The table below lists the minimum direct gap, electron affinity and ionisation energy of 11 films with (010) faces, all calculated with PBEsol in Quantum ESPRESSO 7.5. The calculations start from structures that had already been relaxed with PBE.

| crystal | crystal structure | film | minimum direct gap (eV) | electron affinity (eV) | ionisation energy (eV) |
|---|---|---|---|---|---|
| SiGeO4(010) | P2_1/c | 6.6 Å | 2.83 | 5.65 | 8.5 |
| RbAlO2(010) | Pna2_1 | 4.0 Å | 2.23 | 1.99 | 4.2 |
| ZrO2(010) | P2_1/c | 10.5 Å | 2.10 | 1.59 | 3.7 |
| Ta2O5(010) | Cmmm | 19.7 Å | 1.92 | 4.76 | 5.7 |
| LiNO2(010) | Imm2 | 12.9 Å | 1.86 | 5.14 | 7.0 |
| Zr2SnO6(010) | – | 8 Å, Sn at the surface | 1.77 | 4.24 | 5.9 |
| Zr2WO6(010) | – | 8 Å, W at the surface | 1.43 | 4.13 | 5.6 |
| Al3SbAsP(010) | Imm2 | 8.2 Å | 1.04 | 4.30 | 5.0 |
| Cd3Te2Se(010) | Imm2 | 13.8 Å | 0.98 | 4.37 | 5.4 |
| ZrGeO4(010) | Cmmm | 16.9 Å | 0.92 | 6.28 | 7.2 |
| Ga3SbP2(010) | Imm2 | 12.2 Å | 0.64 | 4.14 | 4.6 |

Of all the crystals in the table, ZrGeO4(010) shows the largest electron affinity (6.28 eV) and ZrO2(010) the smallest (1.59 eV). There is a general tendency for the electron affinity to be larger in crystals whose ionisation energy is higher. Zr2SnO6(010) and Cd3Te2Se(010) go against this: Zr2SnO6(010) has the higher ionisation energy of the two (5.9 eV against 5.4 eV), yet its electron affinity is smaller (4.24 eV against 4.37 eV).